The values in this table were calculated, not taken from elsewhere: density and volume per atom for 16 crystals of space group Pm that contain silicon, from r2SCAN runs in VASP.

```
crystal       density (g/cm³)  volume per atom (Å³)
NiPt4WMoSi5             11.88                 14.66
PdPt2IrSi4              11.25                 14.78
ZrTi3Si3Ge               5.14                 15.83
CoPdPt6Si8              11.12                 14.56
TaPt7Si8                12.05                 15.25
HfSi2SnO8                6.68                  9.97
Pt4SiPb3                14.32                 20.73
CoNi5Pd2Si8              6.52                 12.58
ZrSiGe4Sn2               4.94                 27.17
SiGeSn4N8                5.51                 14.81
Si2Ge3Pb2C               6.39                 22.76
CoNi5PdIrSi8             7.24                 12.55
CoNiSiGe                 7.33                 12.37
Si4Ge3Sn                 4.09                 22.76
Ni3PdRu4Si4              8.93                 12.39
Ti7NiSi8                 4.45                 14.44
```

There was no clear trend between the density and the volume per atom in this set. I computed density as the mean atomic mass in u over the volume per atom in Å³, times 1.6605 to convert to g/cm³. Taking only the 5 crystals that contain platinum, I got a mean density of 12.12 g/cm³. The others gave a mean of 6.11 g/cm³.